Maximum atomic spin moment, defect formation energy and maximum shift of a host atom in a set of point defects in crystals that contain titanium

Below you'll find maximum atomic spin moment, defect formation energy and maximum shift of a host atom of 8 point defects in crystals that contain titanium, as calculated with PBEsol in the unnamed code.

```
crystal     crystal structure                                                              defect  max. spin moment of an atom (μB)  defect formation energy (eV)  max. shift of a host atom (Å)
HfTiO4                 Pmc2_1                                   Hf interstitial, cell of 25 atoms                              0.09                         1.063                           0.79
TiAl3O6                    R3                          Al vacancy (site 1 of 3), cell of 39 atoms                              0.20                         0.725                           0.32
TiSiN2O                    Cc                 N vacancy (next to 2 Si and 1 Ti), cell of 29 atoms                              0.25                         4.350                           0.19
Ti2NbAlCo8               Pmm2  Nb-on-Ti antisite (next to 12 Co, 2 Nb and 2 Ti), cell of 24 atoms                              0.30                         0.509                           0.02
ZrTi3O8                  Pmm2                           O vacancy (site 5 of 6), cell of 47 atoms                              0.36                         5.617                           0.34
BaSrTi2O6                Pmm2                                        Ti vacancy, cell of 29 atoms                              0.60                        15.015                           0.21
Ti3VO8                   C2/m                           O vacancy (site 1 of 3), cell of 35 atoms                              1.03                         4.375                           0.29
Ca2Ti2MnO8               C2/m                                    F interstitial, cell of 27 atoms                              2.11                        -0.556                           0.37
```

For the Nb-on-Ti antisite in Ti2NbAlCo8 the maximum shift of a host atom is 0.02 Å, the smallest in the set, whereas the Hf interstitial in HfTiO4 reaches 0.79 Å, the largest. For these crystals, knowing the maximum shift of a host atom tells you little about the defect formation energy.

For these defects, the charge is neutral and the reference for exchanged atoms is the pure elements.